# Survey of net spin moments per atom across crystals of space group P-6m2 that contain carbon

The net spin moments per atom tabulated here were calculated for 6 crystals of space group P-6m2 that contain carbon. The calculations used r2SCAN and were run in VASP 6.6.1. Each structure had already been relaxed with PBEsol, and these calculations were performed on the resulting geometries. Unlike the other columns, the mean atomic mass is taken from the formula rather than from the calculations.

```
crystal       net moment per atom (μB)  mean atomic mass (u)
MnCN2                             0.00                    24
FeCN2                             0.00                    24
Ca3TiAs2C                         0.19                    47
ScCrInC                           0.54                    56
Ti4Ta2CrAlC4                      0.23                    57
Eu2Sc2As2C                        2.00                    79
```

The net spin moment per atom and the mean atomic mass broadly rise together: entries whose net spin moment per atom is larger mostly have a mean atomic mass that is higher too. An exception is ScCrInC compared with Ti4Ta2CrAlC4: although the net spin moment per atom of ScCrInC is larger (0.54 μB against 0.23 μB), its mean atomic mass is lower (56 u against 57 u). Calculations of this kind do not show whether all of these crystals can be made, and some exist only on paper.